**Elastic constant C12, elastic constant C13 and transverse speed of sound for crystals of space group P-4m2**

The table holds calculated elastic constant C12, elastic constant C13 and transverse speed of sound. It covers 7 crystals of space group P-4m2. The method is PET-OMAD-S, and the program is UPET.

```
crystal  C12 (GPa)  C13 (GPa)  transverse speed of sound (km/s)
Cd2TeSe      27.18      39.07                             1.540
Cd2TeS       28.83      40.97                             1.627
AlBAs2       34.10      63.23                             3.488
Hf3WO8      221.24      64.53                             2.929
AlBP2        44.91      79.09                             4.802
MgZnO2       72.87     114.05                             3.138
AlBN2        52.23     169.80                             7.012
```

The elastic constant C12 ranges from 27.18 GPa for Cd2TeSe to 221.24 GPa for Hf3WO8. A higher elastic constant C12 tends to go with a higher elastic constant C13. Compare Hf3WO8 with AlBN2. The elastic constant C12 of Hf3WO8, 221.24 GPa, is higher than the 52.23 GPa of AlBN2. The elastic constant C13 of Hf3WO8, 64.53 GPa, is lower than the 169.80 GPa of AlBN2. This goes against the tendency.